Density and volume per atom, computed for crystals that contain tin

The table lists density and volume per atom for 19 crystals that contain tin. All values were calculated at the r2SCAN level with VASP.

\begin{tabular}{lrrr}
\hline
crystal & structure & density (g/cm³) & volume per atom (Å³) \\
\hline
Lu2SnTe & I-42d & 6.25 & 39.6 \\
Sc2Sn2Se5 & Cm & 5.08 & 26.2 \\
Zn2SnPbAs4 & Ama2 & 6.05 & 26.0 \\
In6Au2Sn & P-3m1 & 8.56 & 25.9 \\
BeCdSnPbAs4 & I-4 & 6.02 & 25.8 \\
AgAu2PdSn16 & P2 & 8.24 & 25.3 \\
NiAuSn2 & P3m1 & 10.40 & 19.7 \\
RuSn2 & I4/mcm & 9.59 & 19.5 \\
SnPbO2 & R3m & 8.15 & 18.2 \\
Ge2Sn3C3 & R3m & 6.30 & 17.7 \\
Pd2SiSn & Pmn2\_1 & 8.73 & 17.1 \\
Hf6GeSnC6 & R3m & 9.30 & 17.0 \\
CoAg2Sn & Heusler & 9.63 & 17.0 \\
TaSiSnC & Pmm2 & 8.36 & 16.9 \\
LiSnN & P6\_3mc & 5.11 & 15.1 \\
ScNi2Sn & Heusler & 7.77 & 15.0 \\
InSnO4 & I-4m2 & 5.72 & 14.4 \\
Ni2CuSn & Heusler & 9.61 & 12.9 \\
CdSi2SnO6 & C2/c & 4.95 & 12.9 \\
\hline
\end{tabular}

Similar density does not imply similar volume per atom: Sc2Sn2Se5 has 5.08 g/cm³ and 26.2 Å³, LiSnN has 5.11 g/cm³ and 15.1 Å³. The values of density give no clear indication of volume per atom here. The density in g/cm³ is 1.6605 times the mean atomic mass in u divided by the volume per atom in Å³. Crystals that contain oxygen (3 entries) have a mean volume per atom of 15.2 Å³, the others one of 21.0 Å³.

Calculations like these do not establish that every listed crystal can be made. Some are known only on paper.